Table of longitudinal speed of sound, elastic constant C13 and Fermi velocity: crystals of space group P4/mmm

The following table gives longitudinal speed of sound, elastic constant C13 and Fermi velocity for 13 crystals of space group P4/mmm. These are calculated values, obtained with VASP at the PBE level.

| crystal | longitudinal speed of sound (km/s) | C13 (GPa) | mean Fermi velocity (×10⁵ m/s) |
|---|---|---|---|
| TaCoRu2 | 5.7 | 222.2 | 3.62 |
| CuIr | 4.5 | 196.1 | 3.33 |
| TaNi2Ru | 5.5 | 173.3 | 2.44 |
| AlCo2Mo | 6.9 | 153.7 | 3.74 |
| Ta2Cu | 4.2 | 125.2 | 4.45 |
| Zr2CuOs | 4.8 | 117.4 | 3.23 |
| TiAlCu2 | 5.7 | 115.6 | 3.27 |
| TiWC2 | 7.7 | 113.6 | 6.93 |
| HfGeN2 | 5.6 | 106.9 | 7.00 |
| MnAl | 6.9 | 102.0 | 4.63 |
| HfAl | 4.6 | 81.3 | 5.14 |
| Y2ZnPt | 3.9 | 54.3 | 4.56 |
| NaScPd2 | 3.6 | 37.5 | 5.54 |

On the whole, crystals with a higher elastic constant C13 have a lower Fermi velocity. TiWC2 and Y2ZnPt are an exception: the elastic constant C13 of TiWC2 is higher (113.6 GPa against 54.3 GPa), but its Fermi velocity of 6.93 ×10⁵ m/s is higher than that of Y2ZnPt (4.56 ×10⁵ m/s). The comparison of TaCoRu2 with Zr2CuOs also runs counter to the pattern. The elastic constant C13 is higher for TaCoRu2 (222.2 GPa against 117.4 GPa), whereas the Fermi velocity of TaCoRu2 is higher (3.62 ×10⁵ m/s against 3.23 ×10⁵ m/s). TaCoRu2 shows the highest elastic constant C13 in the table, at 222.2 GPa, whilst NaScPd2 shows the lowest, at 37.5 GPa. Although the elastic constant C13 of TiAlCu2 (115.6 GPa) is close to that of TiWC2 (113.6 GPa), their Fermi velocities differ markedly: 3.27 ×10⁵ m/s against 6.93 ×10⁵ m/s.